For 10 crystals of space group P3m1, the table reports density, volume per atom and formation energy. All entries come from PBE calculations run in the unnamed plane-wave code.

```
crystal,density (g/cm³),volume per atom (Å³),formation energy (eV/atom)
Zr2Si3C5,4.23,12.83,-0.08
ZrHfTi2Cr8,7.59,14.25,-0.06
SiGe3Sn2,4.93,27.15,0.12
TiSiSnC,4.69,18.28,0.65
ZrHfMoN3,9.83,11.48,-1.16
Hf2Si3C5,6.56,12.68,-0.12
W2MoN3,11.80,11.86,-0.09
AlInSbN,5.19,22.21,0.03
Ta2NbSi3C6,6.82,12.40,0.02
HfTaMoC3,12.01,11.33,-0.53
```

At 12.01 g/cm³, the density of HfTaMoC3 is the highest listed. Zr2Si3C5 sits at the other end with 4.23 g/cm³. Crystals with a larger volume per atom mostly have a lower density, though there are exceptions. AlInSbN and Zr2Si3C5 run against this tendency: AlInSbN has the larger volume per atom of the two (22.21 Å³ against 12.83 Å³), yet its density is higher (5.19 g/cm³ against 4.23 g/cm³). The higher density of AlInSbN comes from its heavier atoms, 69 u on average against 33 u for Zr2Si3C5. Density is mean atomic mass over volume per atom, and the mass difference outweighs the larger volume per atom of AlInSbN. Also against the trend: ZrHfTi2Cr8 has a larger volume per atom than Hf2Si3C5 (14.25 Å³ vs. 12.68 Å³) but a higher density (7.59 g/cm³ vs. 6.56 g/cm³). Mean atomic mass decides the case of ZrHfTi2Cr8 and Hf2Si3C5: 65 u against 50 u. With density equal to mean atomic mass over volume per atom, this is enough to make ZrHfTi2Cr8 the denser crystal despite its larger volume per atom. Splitting the table, the 3 crystals that contain molybdenum average 11.21 g/cm³ in density, while the others average 5.72 g/cm³.